For 7 crystals of two elements, the elastic constant C12, volume per atom and density shown below come from calculations with bond-order, run in LAMMPS 22 Jul 2025.

| crystal | structure | C12 (GPa) | volume per atom (Å³) | density (g/cm³) |
|---|---|---|---|---|
| ZnTe | zinc blende | 48.36 | 27.39 | 5.8 |
| CdTe | wurtzite | 27.79 | 34.09 | 5.8 |
| CdTe | zinc blende | 29.48 | 34.09 | 5.8 |
| ZnTe | wurtzite | 45.98 | 27.41 | 5.8 |
| CdSe | zinc blende | 43.50 | 27.60 | 5.8 |
| GaAs | wurtzite | 50.07 | 22.71 | 5.3 |
| GaAs | zinc blende | 53.74 | 22.71 | 5.3 |

Looking at elastic constant C12 alone, GaAs (zinc blende) leads with 53.74 GPa, and CdTe (wurtzite) trails with 27.79 GPa. By and large, the larger the volume per atom, the lower the elastic constant C12. The 3 crystals that contain cadmium have a mean elastic constant C12 of 33.59 GPa, the others one of 49.54 GPa.